**Formation energy, elastic constant C11 and shear modulus of crystals that contain indium**

The table lists the formation energy, elastic constant C11 and shear modulus of 20 crystals that contain indium, as calculated with PET-MAD-S 1.6+D3(BJ) in UPET. The ability to make all of these crystals is not demonstrated by such calculations, and some of them are known only on paper.

| crystal | formation energy (eV/atom) | C11 (GPa) | shear modulus (GPa) |
|---|---|---|---|
| Ga3InS4 (P3m1) | -0.80 | 108 | 22 |
| GaInS2 (P6_3mc) | -0.77 | 94 | 20 |
| GaInS2 (R3m) | -0.77 | 96 | 20 |
| YIn2N3 (P-3m1) | -0.72 | 332 | 100 |
| In2SeS (P6_3mc) | -0.71 | 74 | 16 |
| In2SeS (R3m) | -0.71 | 76 | 16 |
| In8Te2Se5S (P3m1) | -0.61 | 65 | 15 |
| Ga2In2TeSe3 (P3m1) | -0.59 | 74 | 17 |
| ZnInAsSe (R3m) | -0.56 | 96 | 25 |
| Al4GaInAs6 (P3m1) | -0.51 | 122 | 37 |
| Al2InAs3 (I-4m2) | -0.51 | 119 | 35 |
| GaInTe2 (R3m) | -0.43 | 65 | 15 |
| AlGa4InAs6 (P3m1) | -0.43 | 118 | 37 |
| GaIn2As2P (P-4m2) | -0.37 | 112 | 32 |
| In5As2P3 (R3m) | -0.36 | 106 | 27 |
| AgInTe2 (I-42d) | -0.34 | 50 | 10 |
| InGeTe3 (R-3) | -0.28 | 72 | 15 |
| Al2InSb3 (I-4m2) | -0.21 | 87 | 24 |
| Ga3In2Sb5 (I-4m2) | -0.19 | 84 | 24 |
| GaInAsN (P3m1) | -0.17 | 144 | 40 |

The formation energy ranges from -0.80 eV/atom for Ga3InS4 to -0.17 eV/atom for GaInAsN. In the present data, the formation energy and the shear modulus are not related in any evident way.

YIn2N3 and In2SeS (P6_3mc) have nearly the same formation energy (-0.72 eV/atom and -0.71 eV/atom), but clearly different values of shear modulus (100 GPa and 16 GPa). A mean formation energy of -0.73 eV/atom is found for the 6 crystals that contain sulfur. The others average -0.41 eV/atom.